The following table contains calculated values of the mean nearest-neighbour distance and surface energy for 10 films with (110) faces. The calculations were performed in UPET with PET-OMat-S.

```
crystal,crystal structure,film,mean nearest-neighbour distance (Å),surface energy (J/m²)
MnNi2Sn(110),Heusler,8.6 Å,2.5371,1.28
V2FePd(110),P4/mmm,7.6 Å,2.4445,2.27
Fe2Ni(110),I4/mmm,8.8 Å,2.4642,2.48
MnFe2Ni3(110),Pmmm,6.1 Å,2.4689,2.04
CoNi2Cu(110),P4mm,3.5 Å,2.3843,2.18
Si(110),I4_1/amd,21.9 Å,2.4682,1.08
La2ZnAu(110),P4/mmm,8.0 Å,3.1746,0.68
GaN(110),zinc blende,11.2 Å,1.9334,1.74
AlN(110),zinc blende,15.5 Å,1.8762,2.27
LiZn(110),CsCl type,4.3 Å,2.6597,0.53
```

A tendency is apparent: where the mean nearest-neighbour distance is larger, the surface energy is usually lower. One exception is Fe2Ni(110), compared with GaN(110). Although the mean nearest-neighbour distance of Fe2Ni(110) is larger (2.4642 Å against 1.9334 Å), its surface energy (2.48 J/m²) is higher than that of GaN(110) (1.74 J/m²). A close match in mean nearest-neighbour distance does not imply a close match in surface energy. The mean nearest-neighbour distance of MnFe2Ni3(110) is 2.4689 Å and that of Si(110) is 2.4682 Å, while the corresponding surface energies are 2.04 J/m² and 1.08 J/m².